**Elastic constant C12, elastic constant C44, volume per atom and elastic constant C13 of crystals that contain molybdenum**

This page lists the elastic constant C12, elastic constant C44, volume per atom and elastic constant C13 of 10 crystals that contain molybdenum. I calculated all values with PET-OMAD-S in UPET.

| crystal | C12 (GPa) | C44 (GPa) | volume per atom (Å³) | C13 (GPa) |
|---|---|---|---|---|
| TiVMoN3 (P3m1) | 179 | 157 | 9.17 | 238 |
| TiRu2Mo (P4/mmm) | 129 | 117 | 14.21 | 201 |
| Hf2MoN3 (P-3m1) | 258 | 186 | 10.90 | 186 |
| PdMoGe (P-62m) | 156 | 97 | 14.84 | 171 |
| TaMo3 (P4/mmm) | 161 | 68 | 15.83 | 160 |
| TiMoSiGe (P-6m2) | 106 | 153 | 15.17 | 149 |
| Ba2TiMoO6 (P4/mmm) | 110 | 95 | 12.76 | 112 |
| VWMo2Si8 (I-4m2) | 60 | 166 | 13.12 | 94 |
| MoTe3O12 (R-3) | 26 | 135 | 12.79 | 74 |
| BaWMoPbO8 (I-4) | 64 | 23 | 15.63 | 47 |

Sorting by elastic constant C13 puts the crystals roughly, but not exactly, in order of rising elastic constant C12. TiRu2Mo does not fit the trend. Compared with TaMo3, its elastic constant C13 is higher (201 GPa against 160 GPa), while its elastic constant C12 is lower (129 GPa against 161 GPa).